# A survey of maximum zone-centre phonon frequency without LO shift, elastic constant C33 and Poisson's ratio in crystals that contain tellurium

Calculations with Stillinger-Weber in LAMMPS supplied the maximum zone-centre phonon frequency without LO shift, elastic constant C33 and Poisson's ratio for the 10 crystals that contain tellurium listed here.

```
crystal	max. phonon at Γ, no LO shift (cm⁻¹)	C33 (GPa)	Poisson's ratio
Zn2CdHg3Te6 (P3m1)	263.2	69.3	0.34
Hg6TeS5 (P3m1)	344.6	98.3	0.35
Cd2Hg3Te2Se3 (R3m)	241.2	79.3	0.32
Zn6CdTe4Se3 (R3m)	316.2	93.1	0.32
Cd3Hg2Te5 (R3m)	202.3	70.4	0.32
Cd4Hg2TeSe5 (P3m1)	253.8	90.6	0.29
Zn5HgTe3S3 (P3m1)	412.9	115.2	0.33
Zn3Hg3Te4Se2 (P3m1)	305.2	80.3	0.35
Zn5CdTeS5 (P3m1)	452.1	122.0	0.35
Zn5Te2Se3 (R3m)	321.4	111.5	0.32
```

As a rule, though not without exceptions, the elastic constant C33 rises with the maximum zone-centre phonon frequency without LO shift. The tendency does not hold everywhere. For Zn2CdHg3Te6, the maximum zone-centre phonon frequency without LO shift is 263.2 cm⁻¹, above the 241.2 cm⁻¹ of Cd2Hg3Te2Se3, but the elastic constant C33 of Zn2CdHg3Te6, 69.3 GPa, is lower than that of Cd2Hg3Te2Se3, 79.3 GPa.

For the 3 members of the table that contain sulfur, the mean elastic constant C33 comes to 111.8 GPa. The other crystals reach a mean of 84.9 GPa. The highest elastic constant C33 in the table belongs to Zn5CdTeS5 (122.0 GPa), the lowest to Zn2CdHg3Te6 (69.3 GPa).